We calculated the maximum zone-centre phonon frequency without LO shift and minimum optical phonon frequency of 15 crystals that contain oxygen. The method was MACE-MPA-0, and the program was MACE.

<table>
<tr><th>crystal</th><th>max. phonon at Γ, no LO shift (cm⁻¹)</th><th>min. optical phonon at Γ (cm⁻¹)</th></tr>
<tr><td>RbBiO2 (R-3m)</td><td>358</td><td>-81</td></tr>
<tr><td>Ca3ZnO4 (Cmmm)</td><td>491</td><td>-60</td></tr>
<tr><td>CaRu2PbO6 (Imm2)</td><td>532</td><td>63</td></tr>
<tr><td>GaFe3O6 (R3)</td><td>543</td><td>137</td></tr>
<tr><td>Mg5HgO6 (C2/m)</td><td>570</td><td>78</td></tr>
<tr><td>Zr2HfGe2O10 (R-3m)</td><td>595</td><td>-114</td></tr>
<tr><td>MgTiO3 (cubic perovskite)</td><td>615</td><td>-212</td></tr>
<tr><td>Zn4TeO7 (F-43m)</td><td>624</td><td>49</td></tr>
<tr><td>ScSbO4 (P-4m2)</td><td>634</td><td>-121</td></tr>
<tr><td>Y2CrCoO6 (P-6m2)</td><td>720</td><td>56</td></tr>
<tr><td>LaLuAl2O6 (R32)</td><td>739</td><td>-110</td></tr>
<tr><td>BaSr2Zr3O9 (Cmmm)</td><td>781</td><td>-107</td></tr>
<tr><td>KYTi2O6 (P4/mmm)</td><td>793</td><td>-130</td></tr>
<tr><td>LuScAl2O6 (Fm-3m)</td><td>913</td><td>-348</td></tr>
<tr><td>LiTaNbHO6 (R3)</td><td>1347</td><td>-1441</td></tr>
</table>

Of all crystals listed, LiTaNbHO6 has the highest maximum zone-centre phonon frequency without LO shift (1347 cm⁻¹). RbBiO2 has the lowest maximum zone-centre phonon frequency without LO shift (358 cm⁻¹). There is an inverse tendency between minimum optical phonon frequency and maximum zone-centre phonon frequency without LO shift. Crystals with a higher minimum optical phonon frequency mostly show a lower maximum zone-centre phonon frequency without LO shift. Compare BaSr2Zr3O9 with MgTiO3. The minimum optical phonon frequency is -107 cm⁻¹ for BaSr2Zr3O9 and -212 cm⁻¹ for MgTiO3. The maximum zone-centre phonon frequency without LO shift, however, is 781 cm⁻¹ for BaSr2Zr3O9 and 615 cm⁻¹ for MgTiO3, so that of BaSr2Zr3O9 is higher. In the table of phonon frequencies, imaginary frequencies are listed as negative numbers. Where such a value appears, the structure is not stable as given.